## Crystals of space group Fm-3m: elastic constant C12, mean nearest-neighbour distance and minimum optical phonon frequency

In this exercise we examine 8 crystals of space group Fm-3m. The table reports their elastic constant C12, mean nearest-neighbour distance and minimum optical phonon frequency, each calculated with SevenNet-l3i5 as implemented in SevenNet.

\begin{tabular}{lrrr}
\hline
crystal & C12 (GPa) & mean nearest-neighbour distance (Å) & min. optical phonon at Γ (cm⁻¹) \\
\hline
Ta3Nb & 170 & 2.88 & 106.7 \\
Ba2TiPbO6 & 88 & 2.20 & 55.9 \\
Ba2TiRuO6 & 105 & 2.18 & 118.9 \\
TaNbAg2O6 & 109 & 2.17 & -132.3 \\
Sr2NiReO6 & 146 & 2.12 & -117.0 \\
Cs2LiAlH6 & 24 & 2.12 & -239.1 \\
HfCrF6 & 144 & 2.02 & -39.5 \\
LaScAl2O6 & 145 & 2.02 & -298.7 \\
\hline
\end{tabular}

No consistent connection between the elastic constant C12 and the minimum optical phonon frequency can be discerned in these data. The elastic constant C12 is highest for Ta3Nb, which reaches 170 GPa, and lowest for Cs2LiAlH6, which has 24 GPa. In the table above, a negative frequency denotes an imaginary frequency. Its presence indicates that the structure is not stable in this form.